We ran PBEsol calculations in Quantum ESPRESSO for 19 crystals of space group P4/mmm. The table shows the resulting formation energy, mean nearest-neighbour distance and density of states near the Fermi level.

| crystal | formation energy (eV/atom) | mean nearest-neighbour distance (Å) | DOS within 0.2 eV of the Fermi level (states/eV per atom) |
|---|---|---|---|
| Sr2VCrO6 | -2.7101 | 2.046 | 0.4 |
| La2TiNiO6 | -2.8708 | 2.063 | 0.2 |
| NbFeSn2O6 | -1.6896 | 2.082 | 0.3 |
| La2ZrNiO6 | -2.8273 | 2.097 | 0.2 |
| Sr2TiMoO6 | -2.9048 | 2.102 | 0.2 |
| NbSeF2 | -1.9684 | 2.135 | 0.5 |
| HfVN2 | -1.4866 | 2.164 | 0.7 |
| BaNb2PbO6 | -2.5029 | 2.194 | 0.3 |
| TiCdSeO2 | -1.6788 | 2.210 | 0.2 |
| TaNbC2 | -0.6634 | 2.216 | 0.3 |
| Cd2Hg2SO3 | -0.4859 | 2.297 | 0.2 |
| NiPdSi4 | -0.3424 | 2.376 | 0.3 |
| MnFe3Co2 | 0.0269 | 2.414 | 0.9 |
| AlNi6Cu | -0.1850 | 2.469 | 1.1 |
| WMoSi4 | -0.5263 | 2.589 | 0.1 |
| FePd | -0.0506 | 2.647 | 0.6 |
| VZn2Au | -0.0685 | 2.686 | 0.6 |
| LiCdAg2 | -0.1484 | 2.735 | 0.3 |
| Zr2ZnPd | -0.4516 | 2.855 | 0.8 |

Of all crystals here, MnFe3Co2 has the highest formation energy (0.0269 eV/atom) and Sr2TiMoO6 the lowest formation energy (-2.9048 eV/atom). Where the mean nearest-neighbour distance is larger, the formation energy is usually higher too. Zr2ZnPd is an exception. Its mean nearest-neighbour distance is larger than that of MnFe3Co2 (2.855 Å against 2.414 Å), but its formation energy is lower (-0.4516 eV/atom against 0.0269 eV/atom). Sr2TiMoO6 and Sr2VCrO6 break the trend too. The mean nearest-neighbour distance is 2.102 Å for Sr2TiMoO6 and 2.046 Å for Sr2VCrO6, so it is larger for Sr2TiMoO6. The formation energy is -2.9048 eV/atom for Sr2TiMoO6 and -2.7101 eV/atom for Sr2VCrO6, so Sr2TiMoO6's formation energy is lower. The mean nearest-neighbour distance of La2TiNiO6 is 2.063 Å, close to the 2.082 Å of NbFeSn2O6. Yet the formation energy is -2.8708 eV/atom for La2TiNiO6 and -1.6896 eV/atom for NbFeSn2O6.